For 16 crystals of space group Pmm2, we calculated the density and volume per atom. The calculations used r2SCAN and were carried out in VASP 6.6.1.

| crystal | density (g/cm³) | volume per atom (Å³) |
|---|---|---|
| Na4P3C4N | 1.7 | 20.1 |
| Si11C | 2.4 | 18.2 |
| Al4As2PN | 3.4 | 18.3 |
| ScCuSeS | 4.0 | 22.5 |
| Al5Sb3Te3 | 4.3 | 31.1 |
| YAl3Sb4 | 4.5 | 30.6 |
| AlBSbAs | 4.7 | 20.8 |
| Zr3Ti5Si8 | 4.8 | 16.0 |
| AlCd2AgSe4 | 5.2 | 27.0 |
| AlGaIn2Sb2As2 | 5.2 | 28.7 |
| Cd4TeSeS2 | 5.2 | 28.5 |
| Ge7Sn | 5.4 | 24.3 |
| ZnCdSnO3 | 5.5 | 17.4 |
| Zn8Te7Se | 5.6 | 27.8 |
| Hf2TiMoO8 | 8.3 | 10.4 |
| Zr2HfVN4 | 8.5 | 11.4 |

Of all the crystals here, Al5Sb3Te3 has the largest volume per atom, at 31.1 Å³. Hf2TiMoO8 has the smallest, at 10.4 Å³. Sorting the crystals by volume per atom does not sort them by density in any recognisable way. To get a density, divide the mean atomic mass by the volume per atom. Mass is in u and volume in Å³. The result times 1.6605 is the density in g/cm³. Split the table in two. The 3 crystals that contain tellurium average 29.1 Å³ in volume per atom, and the remaining ones average 20.4 Å³.